**Mean nearest-neighbour distance and surface energy of films with (10-10) faces that contain oxygen**

Calculated values (SevenNet-l3i5, SevenNet) of the mean nearest-neighbour distance and surface energy are listed for 16 films with (10-10) faces that contain oxygen.

```
crystal           crystal structure    film  mean nearest-neighbour distance (Å)  surface energy (J/m²)
InAgO2(10-10)                  R-3m   4.8 Å                                2.071                  1.186
InCuO2(10-10)                  R-3m   4.8 Å                                1.894                  1.177
MgZnO2(10-10)                  R-3m   5.2 Å                                1.950                  1.441
InAuO2(10-10)                  R-3m   3.8 Å                                2.037                  1.004
AlInCu2O4(10-10)              P-3m1   8.1 Å                                1.895                  0.472
MgO(10-10)                 wurtzite   8.6 Å                                1.936                  1.234
Sc2CO(10-10)                   R-3m   4.6 Å                                2.062                  2.040
LaYO3(10-10)                    R32   3.5 Å                                2.187                  0.600
Ce2ZrO6(10-10)                P-3m1  13.2 Å                                2.177                  1.091
ScAl3O6(10-10)                P-3m1   5.4 Å                                1.836                  0.973
GaInO3(10-10)              P6_3/mmc   8.6 Å                                1.986                  0.857
ZnO(10-10)                 wurtzite  11.4 Å                                1.948                  0.851
ScAl2InO6(10-10)              P-3m1   8.4 Å                                1.910                  0.977
ScGa2InO6(10-10)              P-3m1   8.6 Å                                1.972                  0.915
Ti6NO(10-10)                  P-31c   8.9 Å                                2.033                  1.085
Ti2O(10-10)               CdI2 type   7.7 Å                                2.079                  1.544
```

Range of the surface energy: from 0.472 J/m² for AlInCu2O4(10-10) to 2.040 J/m² for Sc2CO(10-10). Sorting by mean nearest-neighbour distance gives no clear order in the surface energy.